Films with (010) faces compared by surface energy and mean nearest-neighbour distance

Here we collect calculated surface energy and mean nearest-neighbour distance for 14 films with (010) faces. The calculations used PET-MAD-S 1.6 and were run in UPET.

| crystal | crystal structure | film | surface energy (J/m²) | mean nearest-neighbour distance (Å) |
|---|---|---|---|---|
| TaWC2(010) | C2/m | 4.7 Å | 3.21 | 2.14 |
| W3Mo2(010) | Fmmm | 6.7 Å | 3.31 | 2.68 |
| Zn4CdTeSe4(010) | Imm2 | 8.2 Å | 0.38 | 2.46 |
| SrZrGaSb(010) | Amm2 | 4.2 Å | 1.22 | 2.84 |
| TaNb2CN2(010) | Immm | 8.8 Å | 1.22 | 2.15 |
| GaIn2SbAs2(010) | Imm2 | 13.1 Å | 0.58 | 2.56 |
| ZrTiNb2N4(010) | C2/m | 7.8 Å | 2.65 | 2.07 |
| Ag2Te(010) | P2_1/c | 9.1 Å | 0.23 | 2.77 |
| Ta2VC3(010) | Immm | 4.4 Å | 1.81 | 2.14 |
| Ga3AlN4(010) | Cm | 8.0 Å | 2.06 | 1.87 |
| TaVO5(010) | P2_1/m | 9.4 Å | 0.73 | 1.78 |
| MgZnO2(010) | Cm | 6.6 Å | 1.35 | 1.90 |
| Pt6Te5S(010) | Cm | 5.8 Å | 1.02 | 2.51 |
| Th2SiGe(010) | Pmc2_1 | 11.7 Å | 1.45 | 2.82 |

Looking at the surface energy column, the largest value is 3.31 J/m² for W3Mo2(010) and the smallest is 0.23 J/m² for Ag2Te(010). In this table there is no clear relation between the mean nearest-neighbour distance and the surface energy.

Averaged over the 3 crystals that contain tellurium, the surface energy is 0.54 J/m². For the remaining crystals the mean is 1.78 J/m². TaWC2(010) and TaNb2CN2(010) have nearly the same mean nearest-neighbour distance (2.14 Å and 2.15 Å) but clearly different surface energies: 3.21 J/m² and 1.22 J/m².